Below are 7 films that contain nitrogen with their band gap and electron affinity. The values were calculated with PBEsol+D3(BJ), using GPAW. The crystal structures had been relaxed with PBEsol before these calculations.

\begin{tabular}{lrrrr}
\hline
crystal & crystal structure & film & band gap (eV) & electron affinity (eV) \\
\hline
Ga3As2N(11-20) & P3m1 & 5.6 Å & 0.629 & 4.463 \\
Al2PN(11-20) & R3m & 5.2 Å & 0.773 & 4.452 \\
Ga2AsN(11-20) & P3m1 & 7.1 Å & 0.634 & 4.304 \\
In2PN(11-20) & P3m1 & 7.6 Å & 0.708 & 4.511 \\
LiMgN(101) & P4\_2/mmc & 11.5 Å & 1.280 & 1.936 \\
AlN(110) & zinc blende & 7.7 Å & 2.337 & 3.196 \\
Si3N4(0001) & P6\_3/m & 4.4 Å & 1.294 & 4.586 \\
\hline
\end{tabular}

For this set, the electron affinity and the band gap appear unrelated. Of the crystals in the table, AlN(110) has the largest band gap, 2.337 eV, and Ga3As2N(11-20) the smallest band gap, 0.629 eV.